# Fermi velocity, density and c-axis Drude plasma energy for a set of crystals that contain nitrogen

This table holds the Fermi velocity, density and c-axis Drude plasma energy that I calculated for 17 crystals that contain nitrogen. The calculations were done with PBEsol in VASP.

| crystal | mean Fermi velocity (×10⁵ m/s) | density (g/cm³) | c-axis Drude plasma energy (eV) |
|---|---|---|---|
| WMoN2 (P-6m2) | 6.401 | 12.74 | 8.589 |
| TiMoN (R3m) | 3.743 | 7.31 | 4.144 |
| ZrHfCN (R3m) | 8.507 | 10.19 | 6.549 |
| ZrTaCN (R3m) | 7.675 | 10.81 | 5.597 |
| NbCrCN (R3m) | 3.415 | 7.30 | 3.531 |
| TiCrN (P3m1) | 3.496 | 5.95 | 3.994 |
| TiCrCN (R3m) | 2.321 | 5.83 | 4.803 |
| HfTaCN (R3m) | 7.824 | 14.26 | 5.655 |
| TiNbCN (R3m) | 6.407 | 6.78 | 5.194 |
| Ca2N (R-3m) | 4.570 | 2.24 | 0.964 |
| ScTiN2 (R-3m) | 5.941 | 4.96 | 5.827 |
| CrWCN (P3m1) | 3.523 | 11.86 | 5.004 |
| RuWN (R3m) | 3.490 | 14.44 | 2.867 |
| NbAlN2 (P3m1) | 3.098 | 5.18 | 3.134 |
| ZrTiCN (R3m) | 6.678 | 6.25 | 6.260 |
| TiWCN (P4/mmm) | 7.033 | 10.88 | 8.837 |
| TiWN (P3m1) | 5.431 | 11.39 | 5.709 |

The highest c-axis Drude plasma energy in the table belongs to TiWCN (8.837 eV), the lowest to Ca2N (0.964 eV). Sorting by c-axis Drude plasma energy shows a tendency: the crystals with a higher c-axis Drude plasma energy mostly have a higher Fermi velocity. An exception is TiCrCN: its c-axis Drude plasma energy (4.803 eV) is higher than that of Ca2N (0.964 eV), yet its Fermi velocity (2.321 ×10⁵ m/s) is lower than that of Ca2N (4.570 ×10⁵ m/s).

I note that calculations like these cannot tell which of the crystals can be made. Some of them exist only on paper.